Crystals of two elements: density of states near the Fermi level, Fermi velocity, formation energy and shear modulus

We calculate the density of states near the Fermi level, Fermi velocity, formation energy and shear modulus of 7 crystals of two elements with SCAN in VASP, and the following table reports the results.

| crystal | structure | DOS within 0.2 eV of the Fermi level (states/eV per atom) | mean Fermi velocity (×10⁵ m/s) | formation energy (eV/atom) | shear modulus (GPa) |
|---|---|---|---|---|---|
| InSe | rock salt | 0.483 | 8.492 | -0.4931 | 15 |
| InS | rock salt | 0.468 | 7.942 | -0.5173 | 12 |
| GaAu3 | Cu3Au type | 0.342 | 9.872 | -0.0284 | 3 |
| ZrN | rock salt | 0.322 | 10.521 | -2.0035 | 156 |
| CoSi2 | fluorite | 0.319 | 7.975 | -0.4234 | 63 |
| MgAu3 | Cu3Au type | 0.310 | 10.505 | -0.4776 | 23 |
| HfN | rock salt | 0.291 | 11.306 | -1.9635 | 168 |

As a rule, though not without exception, the crystals with the higher density of states near the Fermi level show the lower shear modulus. Compare InSe with GaAu3. The density of states near the Fermi level of InSe is higher (0.483 states/eV per atom against 0.342 states/eV per atom), while its shear modulus is higher (15 GPa against 3 GPa). For the shear modulus, HfN marks the upper end of the table at 168 GPa, and GaAu3 marks the lower end at 3 GPa.